Calculated bulk modulus, elastic constant C11, volume per atom and effective electron mass of crystals that contain tellurium

The bulk modulus, elastic constant C11, volume per atom and effective electron mass of 8 crystals that contain tellurium follow, all computed in the unnamed plane-wave code with PBE+D3(BJ).

| crystal | structure | bulk modulus (GPa) | C11 (GPa) | volume per atom (Å³) | electron mass (mₑ) |
|---|---|---|---|---|---|
| Al2TeSe | P-6m2 | 28.1 | 80.41 | 27.5 | 0.448 |
| Ga3InTeSe3 | P3m1 | 28.3 | 76.60 | 27.0 | 0.080 |
| BiSbTe2S | R3m | 40.2 | 80.78 | 29.7 | 0.222 |
| Ga2In2Te3S | R3m | 27.5 | 62.59 | 30.1 | 1.093 |
| MoTeS | P6_3mc | 59.0 | 180.59 | 20.3 | 0.514 |
| W2Mo2TeSe7 | P3m1 | 55.7 | 186.77 | 20.3 | 0.683 |
| Mo2TeSeS2 | R3m | 59.7 | 195.98 | 19.4 | 0.540 |
| AlGaTe2 | P3m1 | 26.4 | 72.98 | 30.1 | 0.347 |

The elastic constant C11 and the effective electron mass show no clear relation here.